# Crystals that contain cadmium: density and volume per atom

This page collects calculated density and volume per atom for 20 crystals that contain cadmium. The calculations were carried out in the unnamed code at the r2SCAN level. The mean atomic mass column is obtained from the formula alone, not from the calculations.

```
crystal	structure	mean atomic mass (u)	density (g/cm³)	volume per atom (Å³)
Ca3CdCu2O6	P2/m	38.0	5.05	12.48
Mg2CdHg2Te5	I-4m2	120.0	5.74	34.74
Cd5Se4S	R3m	91.0	5.37	28.13
CdS	P3m1	72.2	4.72	25.39
Cd2Sn2AsP3	Fmm2	78.8	5.00	26.13
CdHg2Se3	P3m1	125.1	7.08	29.32
SrCaCd4Sb4	C2/m	106.4	5.91	29.90
Zn4Cd2Te3S3	Cm	80.4	5.19	25.74
Mg2Zn3CdO6	R3	37.8	5.04	12.44
Cd2Pb3Te3Se2	Cm	138.7	6.26	36.80
MgCdTeS	Cm	74.1	4.30	28.63
ZnCdTe2	Pmc2_1	108.2	5.65	31.79
MgCdTe2	Cm	98.0	4.72	34.50
CrCdF6	R-3	34.8	4.34	13.31
CdNiTeSe	R3m	94.4	6.11	25.66
CdP2	Pna2_1	58.1	4.13	23.39
CdGe2SnP4	I-4	62.5	4.51	23.03
Zr4Ti4CdAg3	I4mm	82.7	7.08	19.39
Cd3PbSe4	Pm-3m	107.5	7.26	24.60
K2ZnCdAs2	P-6m2	67.6	3.98	28.25
```

Crystals with a higher density tend to have a higher mean atomic mass as well. Mg2Zn3CdO6 and MgCdTeS go against this. Although the density of Mg2Zn3CdO6 (5.04 g/cm³) is higher than that of MgCdTeS (4.30 g/cm³), a lower mean atomic mass is obtained for Mg2Zn3CdO6: 37.8 u against 74.1 u. MgCdTeS is less dense than Mg2Zn3CdO6 even though its atoms are heavier. This is because they take up more room, with a volume per atom of 28.63 Å³ against 12.44 Å³. Since density is the mean atomic mass divided by the volume per atom, the larger volume outweighs the heavier atoms. The highest density in the table is found for Cd3PbSe4 (7.26 g/cm³), the lowest for K2ZnCdAs2 (3.98 g/cm³). The 5 crystals that contain selenium have a mean density of 6.42 g/cm³, the others one of 5.02 g/cm³.